The following values are calculated, not measured: Young's modulus and mean nearest-neighbour distance for 10 crystals that contain carbon, obtained with PET-OMat-S in UPET 0.3.1. The mean atomic mass requires no calculation beyond the formula itself.

```
crystal           mean atomic mass (u)  Young's modulus (GPa)  mean nearest-neighbour distance (Å)
Ge2Pb3C (P3m1)                   129.8                     45                               2.5572
Mn4Sn2CN (P-3m1)                  60.4                    147                               2.1982
Si9C (Imm2)                       26.5                    162                               2.1864
CrMoSe2C2 (P2/m)                  55.0                    177                               2.1162
ZrTaC (P3m1)                      94.7                    190                               2.2393
Si3Pb2C5 (C2)                     55.9                    281                               1.9742
V2AlC (R3m)                       35.2                    299                               2.1991
ZrHf2BCN (Pc)                     80.8                    359                               2.3029
ZrHf2C2N (C2/m)                   81.0                    414                               2.3050
Ti7C2N5 (C2/m)                    30.7                    433                               2.1179
```

Of the crystals listed, Ti7C2N5 has the highest Young's modulus, at 433 GPa, while Ge2Pb3C has the lowest, at 45 GPa. Within this table, knowing the Young's modulus of a crystal tells one little about its mean atomic mass. A mean Young's modulus of 338 GPa is found for the 4 crystals that contain nitrogen, compared with 192 GPa for the remainder.